### Results for crystals of three elements: refractive index at 193 nm, extinction coefficient at 193 nm and refractive index at 589 nm

For 6 crystals of three elements, refractive index at 193 nm, extinction coefficient at 193 nm and refractive index at 589 nm were calculated with r2SCAN+rVV10 in VASP. The table sums up what came out. We did not relax the structures in this step. That had already been done with HSE06.

| crystal | structure | refractive index at 193 nm | extinction coefficient at 193 nm | refractive index at 589 nm |
|---|---|---|---|---|
| Mg2AsP7 | P1 | 2.10 | 2.70 | 3.6 |
| CaHF | half-Heusler | 1.60 | 0.72 | 1.7 |
| Ca4H7F | P-43m | 1.67 | 0.70 | 1.9 |
| MgAs2P2 | P2_1/c | 1.87 | 2.65 | 3.8 |
| MgAs3P | Pc | 1.69 | 2.58 | 3.9 |
| Ca4H3F5 | P-43m | 1.55 | 0.32 | 1.6 |

Sorting by refractive index at 193 nm mostly sorts by refractive index at 589 nm as well: crystals with a higher refractive index at 193 nm generally show a higher refractive index at 589 nm. Mg2AsP7 and MgAs3P are a case where it does not hold. Mg2AsP7 has 2.10 for refractive index at 193 nm and MgAs3P has 1.69, yet the refractive index at 589 nm of Mg2AsP7 is lower, at 3.6 against 3.9.